Calculated longitudinal speed of sound and shear modulus of crystals that contain manganese

We calculated the longitudinal speed of sound and shear modulus of 11 crystals that contain manganese with MACE-MPA-0, using MACE, and collect the results in the table below. The mean atomic mass is included for reference and is fixed by the formula, independent of the calculations.

```
crystal              mean atomic mass (u)  longitudinal speed of sound (km/s)  shear modulus (GPa)
MnCo2Ni4Pt (I4/mmm)                    75                                5.67                  103
Mn2GaCo4Si (R-3m)                      55                                6.31                  101
MnCo2WP2 (Pmn2_1)                      70                                5.53                  101
MnNi2Mo (Pmmm)                         67                                5.68                   87
MnNi2Pt (Pmmm)                         92                                4.95                   81
Mn2GaCdNi4 (R-3m)                      66                                4.77                   40
Mn3Cu2AuSn2 (Pm)                       91                                3.58                   32
La4Mn3RuSi4 (Pmm2)                     78                                3.71                   25
Mn2InCuTe4 (I-42m)                    100                                3.39                   15
MnCd3Se4 (Pmm2)                        89                                3.42                   13
NaLiMn2S4 (Pm)                         34                                3.78                    6
```

- With a longitudinal speed of sound of 6.31 km/s, Mn2GaCo4Si stands at the upper end of the range, while Mn2InCuTe4, at 3.39 km/s, marks the lower end.
- For the majority of entries, a crystal whose longitudinal speed of sound is higher than that of another also has a higher shear modulus.
- For NaLiMn2S4 and Mn3Cu2AuSn2 the trend is reversed: NaLiMn2S4 has the higher longitudinal speed of sound of the two (3.78 km/s against 3.58 km/s), while its shear modulus is lower (6 GPa against 32 GPa).
- Averaged over the 3 crystals that contain cobalt, the longitudinal speed of sound is 5.84 km/s, against 4.16 km/s for the others.